Computed work function and maximum atomic spin moment of films with (11-20) faces

I ran PBEsol calculations in VASP for 8 films with (11-20) faces, and the table gives the resulting work function and maximum atomic spin moment.

```
crystal	crystal structure	film	work function (eV)	max. spin moment of an atom (μB)
NiCu(11-20)	–	7 Å, Cu at the surface	4.538	0.5
NiPt(11-20)	WC type	5.4 Å	5.155	0.9
Co2Ni2Pt(11-20)	R3m	6.4 Å	4.783	1.9
MnAlPt(11-20)	P6_3/mmc	8.6 Å	4.854	3.5
CoPt(11-20)	WC type	6.7 Å	5.002	2.0
MnTe(11-20)	NiAs type	4.1 Å	4.725	3.9
FeCo(11-20)	R-3m	8.7 Å	4.301	2.9
FePt(11-20)	R-3m	6.7 Å	4.751	3.1
```

In this set of crystals, the work function and the maximum atomic spin moment do not appear to be related in any clear way.